What follows is a table of 8 films that contain ruthenium, each given with its density of states near the Fermi level, work function and surface energy. None of these figures was measured: they come from calculations with PBEsol, carried out in SIESTA 5.4.2.

| crystal | crystal structure | film | DOS within 0.2 eV of the Fermi level (states/eV per atom) | work function (eV) | surface energy (J/m²) |
|---|---|---|---|---|---|
| LiIn2Ru(110) | Heusler | 9.1 Å | 0.5 | 4.034 | 1.132 |
| Al2RuN3(010) | Pmmn | 8.3 Å | 0.5 | 3.925 | 1.621 |
| TiRuO4(010) | Cmmm | 13.2 Å | 0.5 | 5.588 | 0.769 |
| Sc3RuC4(100) | Immm | 8.2 Å | 0.6 | 2.931 | 2.507 |
| LaRu2P2(101) | I4/mmm | 7.5 Å | 0.8 | 4.585 | 1.851 |
| Ta2CoRu(110) | P4/mmm | 8.5 Å | 0.9 | 4.190 | 2.592 |
| BaSrRuO4(100) | I4mm | 5.8 Å | 1.0 | 2.774 | 1.272 |
| RhRu(11-20) | WC type | 4.0 Å | 2.2 | 4.345 | 3.425 |

Among these crystals, TiRuO4(010) has the largest work function, at 5.588 eV, and BaSrRuO4(100) the smallest, at 2.774 eV. The density of states near the Fermi level does not appear to follow the work function in any recognisable way here.